The following data cover 8 point defects in crystals that contain aluminium. Their defect formation energy and density of states near the Fermi level were calculated with PBE, using Quantum ESPRESSO.

```
crystal     crystal structure                                                                       defect  defect formation energy (eV)  DOS within 0.4 eV of the Fermi level (states/eV per atom)
Al3CuPt                  P3m1                                            Pt interstitial, cell of 31 atoms                        -1.382                                                       0.22
Al8CoCuRu2             P4/mmm                                          Cu-on-Al antisite, cell of 24 atoms                         0.573                                                       0.39
TiAl5CoMo              P4/mmm                                                 Ti vacancy, cell of 31 atoms                         2.192                                                       0.66
CaAl2Si2                P-3m1  Al-on-Ca antisite, +1% biaxial strain in the (0001) plane, cell of 30 atoms                         2.824                                                       0.20
Zr2Al                  I4/mcm                                             C interstitial, cell of 25 atoms                        -0.425                                                       0.98
AlInSbP                   R3m                                          Al-on-Sb antisite, cell of 28 atoms                         0.078                                                       0.33
TiAl6W                   C2/m                                             N interstitial, cell of 25 atoms                         0.278                                                       0.36
Ba5Al5Pb                P-6m2                                  Ba vacancy (14-fold site), cell of 32 atoms                         1.471                                                       0.52
```

The density of states near the Fermi level ranges from 0.20 states/eV per atom for the Al-on-Ca antisite in CaAl2Si2 to 0.98 states/eV per atom for the C interstitial in Zr2Al. No clear pattern links the density of states near the Fermi level to the defect formation energy in these data.

Defect energies refer to neutral defects, with atoms exchanged with the pure elements.